The table below lists the mean nearest-neighbour distance and density of 10 crystals that contain indium, as calculated with PBEsol in VASP. Unlike the other columns, the mean atomic mass is obtained from the formula alone and not from the calculations.

| crystal | structure | mean nearest-neighbour distance (Å) | mean atomic mass (u) | density (g/cm³) |
|---|---|---|---|---|
| In2Pt10AsP | Pmmm | 2.5525 | 163 | 17.103 |
| InAg9AuBi | Amm2 | 2.8740 | 124 | 11.450 |
| ZrMnIn2Te4 | I-42m | 2.8775 | 111 | 6.240 |
| InNi2PO6 | R3 | 1.8249 | 36 | 6.200 |
| EuAl2In2 | Imm2 | 2.8099 | 87 | 6.109 |
| InB3As4 | P-43m | 2.1967 | 56 | 5.475 |
| In5Sb2P3 | Cm | 2.6014 | 91 | 5.254 |
| In2AsP | Ama2 | 2.5673 | 84 | 5.203 |
| Sc3Ga2InN6 | P3m1 | 2.0220 | 39 | 4.872 |
| Al7InN8 | Pm | 1.9020 | 26 | 3.918 |

At the upper end of the mean nearest-neighbour distance values stands ZrMnIn2Te4, with 2.8775 Å. At the lower end stands InNi2PO6, with 1.8249 Å. Crystals with a higher mean atomic mass tend, on the whole, to have a larger mean nearest-neighbour distance as well. The tendency does not hold for In2Pt10AsP and EuAl2In2. With a mean atomic mass of 163 u, In2Pt10AsP exceeds EuAl2In2 (87 u) in this respect, but its mean nearest-neighbour distance of 2.5525 Å is smaller than that of EuAl2In2, which is 2.8099 Å.